The maximum gap near the Fermi level and maximum atomic spin moment of 7 gadolinium-doped crystals were calculated with HSE06 in VASP and are gathered in the table that follows. Structural relaxation was done separately, with PBEsol, prior to the calculations reported here.

\begin{tabular}{lrrrr}
\hline
crystal & crystal structure & defect & max. gap near the Fermi level (eV) & max. spin moment of an atom (μB) \\
\hline
InSb & zinc blende & Gd-doped, cell of 32 atoms & 0.68 & 6.938 \\
InCuSe2 & I-42d & Gd-doped, cell of 32 atoms & 0.92 & 6.895 \\
CdTe & zinc blende & Gd-doped, cell of 32 atoms & 1.51 & 6.912 \\
BaTiO3 & R3m & Gd-doped, cell of 35 atoms & 3.76 & 6.831 \\
Ga2O3 & R-3c & Gd-doped, cell of 40 atoms & 4.36 & 6.837 \\
HfO2 & P4\_2/nmc & Gd-doped, cell of 24 atoms & 6.04 & 6.821 \\
CaF2 & fluorite & Gd-doped, cell of 24 atoms & 8.61 & 7.258 \\
\hline
\end{tabular}

The largest maximum gap near the Fermi level in the set belongs to Gd-doped CaF2 (8.61 eV), and the smallest belongs to Gd-doped InSb (0.68 eV). Plotted against each other, the maximum atomic spin moment and the maximum gap near the Fermi level of these crystals scatter without a clear trend.